### Crystals that contain oxygen: calculated band gap, Poisson's ratio, Young's modulus and formation energy

Each of the 9 crystals that contain oxygen in the table was calculated with PBE in the unnamed code, and the columns give the resulting band gap, Poisson's ratio, Young's modulus and formation energy.

```
crystal,band gap (eV),Poisson's ratio,Young's modulus (GPa),formation energy (eV/atom)
ReMoO6 (P4/nmm),0.000,0.271,232.32,-1.796
ScZnGaO4 (Imma),2.573,0.302,183.61,-2.296
BaNbSbO6 (P312),2.443,0.318,90.50,-2.328
Mg3ZnO4 (P2/m),2.716,0.233,245.11,-2.334
CaBe3O4 (I-42m),4.878,0.328,150.31,-2.501
CaAl2Ga2O7 (P-1),3.205,0.332,108.51,-2.551
HfTiAlCuO6 (R3),1.083,0.335,168.27,-2.595
MgHfO3 (P4/mbm),1.973,0.371,125.83,-2.798
BaSrHfTiO6 (Pmmm),2.367,0.246,245.08,-3.198
```

The Young's modulus ranges from 90.50 GPa for BaNbSbO6 to 245.11 GPa for Mg3ZnO4. Crystals with a higher Young's modulus mostly have a lower Poisson's ratio, though not without exception. Compare HfTiAlCuO6 and BaNbSbO6: the Young's modulus is 168.27 GPa for HfTiAlCuO6 and 90.50 GPa for BaNbSbO6, yet the Poisson's ratio of HfTiAlCuO6, 0.335, is higher than that of BaNbSbO6, 0.318.